For 15 crystals of space group Cm, the effective electron mass, minimum direct gap and effective hole mass were calculated with PBEsol using VASP. The results are tabulated below.

| crystal | electron mass (mₑ) | minimum direct gap (eV) | hole mass (mₑ) |
|---|---|---|---|
| Zn3CdTeSeS2 | 0.113 | 0.39 | 0.2 |
| Al5GaSb4P2 | 0.257 | 0.43 | 0.2 |
| Ga7As2P3N2 | 0.073 | 0.43 | 0.1 |
| Zn4S3O | 0.155 | 0.69 | 0.4 |
| Zn5HgTe6 | 0.062 | 0.81 | 0.2 |
| Y2AlGaP4 | 0.177 | 1.05 | 1.2 |
| Ge3PbS4 | 0.218 | 1.06 | 0.3 |
| K4AgAuSbP | 0.309 | 1.10 | 1.4 |
| Zn2SO | 0.157 | 1.20 | 0.4 |
| MgCd5SeS5 | 0.136 | 1.20 | 0.4 |
| AlB2PN2 | 0.638 | 1.45 | 0.5 |
| Mg3Zn2SnO6 | 0.436 | 1.64 | 2.0 |
| Mg3CdTe4 | 0.151 | 1.76 | 0.4 |
| Mg2BeCdS4 | 0.244 | 2.46 | 0.6 |
| Zr2HfTiO8 | 0.922 | 3.07 | 3.2 |

Where the effective electron mass was larger, the effective hole mass was usually larger too. Against this, Al5GaSb4P2 had a larger effective electron mass than Zn4S3O (0.257 mₑ and 0.155 mₑ), while its effective hole mass was smaller (0.2 mₑ and 0.4 mₑ). Likewise, Ge3PbS4 showed the larger effective electron mass (0.218 mₑ, compared with 0.136 mₑ for MgCd5SeS5), while its effective hole mass was smaller (0.3 mₑ, compared with 0.4 mₑ). Of all entries, Zr2HfTiO8 gave the largest effective electron mass (0.922 mₑ) and Zn5HgTe6 the smallest (0.062 mₑ).